### Crystals that contain indium: calculated Young's modulus and mean nearest-neighbour distance

The table below lists the Young's modulus and mean nearest-neighbour distance of 12 crystals that contain indium, all calculated with MACE-MPA-0+D3(BJ) in MACE.

| crystal | Young's modulus (GPa) | mean nearest-neighbour distance (Å) |
|---|---|---|
| NaSrIn3P4 (P-43m) | 30 | 2.64 |
| GaIn3Te4 (P3m1) | 31 | 2.74 |
| InGeTe3 (R-3) | 37 | 2.65 |
| GaInTeSe (P-6m2) | 37 | 2.65 |
| In8Se7S (Cm) | 37 | 2.64 |
| ScGaIn2As4 (P3m1) | 41 | 2.58 |
| GaIn2Se2S (Cm) | 46 | 2.54 |
| In6SbAs5 (P3m1) | 50 | 2.66 |
| AlGaInP3 (C222) | 102 | 2.40 |
| AlInO2 (I4mm) | 107 | 2.00 |
| La4Sc3InO12 (P-1) | 196 | 2.16 |
| Sc3GaIn2N6 (C2/m) | 299 | 2.21 |

There is a general tendency for the Young's modulus to be lower in crystals whose mean nearest-neighbour distance is larger, even if not every pair follows it. A case that runs against it is In6SbAs5, whose mean nearest-neighbour distance of 2.66 Å exceeds the 2.64 Å of NaSrIn3P4, while its Young's modulus of 50 GPa is higher than the value for NaSrIn3P4, 30 GPa. We find another departure from the pattern in Sc3GaIn2N6 and AlInO2. With 2.21 Å, the mean nearest-neighbour distance of Sc3GaIn2N6 is larger than the 2.00 Å of AlInO2, and yet the Young's modulus of Sc3GaIn2N6, 299 GPa, is higher than that of AlInO2, 107 GPa. If we split the table, the 3 crystals that contain scandium come to a mean Young's modulus of 179 GPa, and the remaining ones to 53 GPa.

It should be kept in mind that such calculations cannot tell us whether every one of these crystals can be made. Some are known only on paper.